Crystals that contain magnesium: calculated band gaps

Here we look at 8 crystals that contain magnesium. Their band gaps, given in the table, come from calculations with TPSS carried out in Quantum ESPRESSO. We start from structures that had already been relaxed with PBEsol. The mean atomic mass in the table is not a result of the calculations but follows directly from the formula.

| crystal | band gap (eV) | mean atomic mass (u) |
|---|---|---|
| MgCd3O4 (Amm2) | 0.362 | 53.2 |
| MgZnCdO3 (P3m1) | 1.275 | 41.7 |
| MgZn2CdO4 (Pm) | 0.837 | 41.4 |
| MgZn2O3 (R3) | 1.661 | 33.8 |
| SrMg2N2 (P4mm) | 1.296 | 32.8 |
| MgS (zinc blende) | 3.701 | 28.2 |
| Mg3FeF8 (Cmmm) | 1.100 | 23.4 |
| MgO (zinc blende) | 3.750 | 20.2 |

There is a general tendency for the band gap to be smaller in crystals whose mean atomic mass is higher, even if not every pair follows it. A case that runs against it is MgZn2O3, whose mean atomic mass of 33.8 u exceeds the 23.4 u of Mg3FeF8, while its band gap of 1.661 eV is larger than the value for Mg3FeF8, 1.100 eV.